Table of maximum shift of a host atom and outward shift of the neighbours, germanium vacancies

Set: 10 germanium vacancies. Quantities: maximum shift of a host atom and outward shift of the neighbours. Source: r2SCAN calculations in VASP 6.6.1.

| crystal | crystal structure | defect | max. shift of a host atom (Å) | mean outward shift of neighbours (Å) |
|---|---|---|---|---|
| Si5Ge7 | P3m1 | Ge vacancy (site 5 of 7), cell of 47 atoms | 0.27 | -0.241 |
| Si4GeC3 | P-43m | Ge vacancy, cell of 31 atoms | 0.09 | -0.085 |
| Si3Ge5 | Pmm2 | Ge vacancy (next to 1 Ge and 3 Si), cell of 31 atoms | 0.31 | -0.177 |
| Si3Ge2 | R3m | Ge vacancy (site 3 of 4), cell of 29 atoms | 0.20 | -0.189 |
| SiGe2 | I4_1/amd | Ge vacancy, cell of 29 atoms | 0.36 | -0.267 |
| Si2GeSn | P-4m2 | Ge vacancy, cell of 31 atoms | 0.39 | -0.335 |
| Si5Ge3 | R3m | Ge vacancy (site 2 of 3), cell of 31 atoms | 0.12 | -0.112 |
| GeSb2Te4 | – | Ge vacancy, sheet, cell of 27 atoms | 0.26 | -0.143 |
| Ge3SnO8 | P2 | Ge vacancy (site 1 of 3), cell of 23 atoms | 0.19 | 0.083 |
| Si5Ge2 | R3m | Ge vacancy (site 2 of 4), cell of 41 atoms | 2.26 | -0.622 |

In most cases, where the outward shift of the neighbours is larger, the maximum shift of a host atom is smaller. Compare the Ge vacancy in Si3Ge5 and the Ge vacancy in Si5Ge7. The Ge vacancy in Si3Ge5 has the larger outward shift of the neighbours, -0.177 Å against -0.241 Å. Its maximum shift of a host atom, 0.31 Å, is still larger than the 0.27 Å of the Ge vacancy in Si5Ge7. The maximum shift of a host atom is largest for the Ge vacancy in Si5Ge2 and smallest for the Ge vacancy in Si4GeC3. The two values are 2.26 Å and 0.09 Å.